## Computed electron affinity, surface energy and band gap of selected films with (010) faces

The electron affinity, surface energy and band gap of 11 films with (010) faces were computed with Quantum ESPRESSO 7.5, using LDA, and are shown in the following table.

\begin{tabular}{lrrrrr}
\hline
crystal & crystal structure & film & electron affinity (eV) & surface energy (J/m²) & band gap (eV) \\
\hline
In3As2P(010) & Imm2 & 6.3 Å & 4.8 & 0.7 & 0.391 \\
HfO2(010) & P2\_1/c & 5.1 Å & 2.2 & 3.0 & 1.928 \\
Sc2TiSiO7(010) & Cm & 4.3 Å & 2.4 & 1.6 & 3.269 \\
Ga3AlN4(010) & Cm & 7.9 Å & 3.9 & 2.2 & 2.059 \\
V2Mn2O7(010) & C2/m & 4.3 Å & 4.5 & 1.0 & 0.174 \\
TiO2(010) & Pnma & 3.7 Å & 4.6 & 0.5 & 3.516 \\
Al2In2As3P(010) & Cm & 8.2 Å & 4.3 & 0.7 & 1.153 \\
ZnCd2Te2S(010) & Imm2 & 6.5 Å & 4.4 & 0.4 & 0.834 \\
Al4InSbAs4(010) & Imm2 & 4.1 Å & 4.0 & 0.7 & 1.380 \\
La2S3(010) & Pnma & 8.2 Å & 3.6 & 1.1 & 1.552 \\
GaIn2AsP2(010) & Imm2 & 6.1 Å & 4.8 & 0.9 & 0.311 \\
\hline
\end{tabular}

Averaged over the 3 crystals that contain phosphorus, the electron affinity is 4.6 eV. The remaining crystals give a mean of 3.7 eV. In most cases, the crystals with a higher surface energy are those with a smaller electron affinity. Compare GaIn2AsP2(010) with ZnCd2Te2S(010). The surface energy of GaIn2AsP2(010) is higher (0.9 J/m² against 0.4 J/m²), while its electron affinity is larger (4.8 eV against 4.4 eV), contrary to the tendency.